The following table gives calculated surface energy, mean nearest-neighbour distance and electron affinity for 11 films with (001) faces. The calculations used r2SCAN as implemented in GPAW.

| crystal | crystal structure | film | surface energy (J/m²) | mean nearest-neighbour distance (Å) | electron affinity (eV) |
|---|---|---|---|---|---|
| MgC2(001) | I4/mmm | 11.2 Å | 1.1 | 1.57 | 4.350 |
| ZnF2(001) | rutile | 4.7 Å | 0.9 | 1.87 | 3.474 |
| AlGaS3(001) | C2/m | 20.3 Å | 0.7 | 2.28 | 5.043 |
| AlAs(001) | Pa-3 | 10.4 Å | 0.6 | 2.40 | 4.040 |
| MgS(001) | rock salt | 12.9 Å | 0.5 | 2.56 | 2.307 |
| CaSe(001) | rock salt | 5.9 Å | 0.4 | 2.92 | 2.181 |
| BiVO4(001) | I4_1/a | 11.6 Å | 0.4 | 1.82 | 4.956 |
| GaAs(001) | Pa-3 | 7.1 Å | 0.3 | 2.43 | 3.925 |
| BaCl2(001) | Pnma | 9.4 Å | 0.3 | 3.07 | 1.226 |
| PbSe(001) | rock salt | 12.5 Å | 0.2 | 2.85 | 3.269 |
| SnSe(001) | rock salt | 12.0 Å | 0.1 | 2.71 | 3.421 |

MgC2(001) shows the highest surface energy in the table (1.1 J/m²), while SnSe(001) shows the lowest surface energy (0.1 J/m²). Crystals with a higher surface energy generally have a smaller mean nearest-neighbour distance. One departure from the trend concerns AlAs(001) and BiVO4(001). The surface energy is 0.6 J/m² for AlAs(001) and 0.4 J/m² for BiVO4(001), while the mean nearest-neighbour distance is 2.40 Å and 1.82 Å respectively, so the mean nearest-neighbour distance of AlAs(001) is larger. Averaged over the 3 crystals that contain selenium, the surface energy is 0.2 J/m², compared with 0.6 J/m² for the remaining entries.